# Crystals of two elements: minimum direct gaps

For 9 crystals of two elements we list here the minimum direct gaps, which were obtained from calculations with HSEsol, carried out in VASP. It should be said that the structures were not relaxed in these calculations but had been relaxed beforehand with PBE+D3(BJ). The column of mean atomic masses is derived from the formulae and does not depend on the calculations.

| crystal | mean atomic mass (u) | minimum direct gap (eV) |
|---|---|---|
| SiS2 (CdI2 type) | 30.74 | 2.8 |
| CuCl (I4_1/amd) | 49.50 | 2.7 |
| NiO2 (P-3m1) | 30.23 | 2.4 |
| HfSe2 (CdI2 type) | 112.14 | 2.1 |
| SnS2 (Fd-3m) | 60.94 | 2.0 |
| As2S3 (R-3m) | 49.20 | 1.1 |
| In2Se3 (Imm2) | 93.31 | 1.0 |
| In2Te3 (Imm2) | 122.49 | 0.7 |
| Bi2Te3 (R-3m) | 160.15 | 0.5 |

The mean atomic mass and the minimum direct gap tend to run in opposite directions: where the mean atomic mass is higher, the minimum direct gap is mostly smaller. Compare HfSe2 and As2S3. Although the mean atomic mass of HfSe2 is higher (112.14 u against 49.20 u), its minimum direct gap (2.1 eV) is larger than the 1.1 eV of As2S3.